# Results for crystals with the half-Heusler structure that contain platinum: Fermi velocity, degree of spin polarisation near the Fermi level, maximum zone-centre phonon frequency without LO shift and maximum atomic spin moment

The table below lists Fermi velocity, degree of spin polarisation near the Fermi level, maximum zone-centre phonon frequency without LO shift and maximum atomic spin moment for 6 crystals with the half-Heusler structure that contain platinum, all calculated with r2SCAN in VASP.

| crystal | mean Fermi velocity (×10⁵ m/s) | degree of spin polarisation (%) | max. phonon at Γ, no LO shift (cm⁻¹) | max. spin moment of an atom (μB) |
|---|---|---|---|---|
| MnPtSb | 8.15 | 42.0 | 183 | 4.12 |
| MnPtP | 5.75 | 77.1 | 223 | 3.98 |
| MnPtSi | 6.16 | 3.2 | 249 | 3.77 |
| MnPtSn | 6.77 | 22.8 | 184 | 4.08 |
| MnPtAs | 6.94 | 51.5 | 198 | 4.06 |
| MnGaPt | 5.43 | 40.4 | 197 | 4.07 |

At one end of the maximum zone-centre phonon frequency without LO shift range we find MnPtSi with 249 cm⁻¹, and at the other end MnPtSb with 183 cm⁻¹. The order by maximum atomic spin moment is the order by maximum zone-centre phonon frequency without LO shift reversed, for all entries.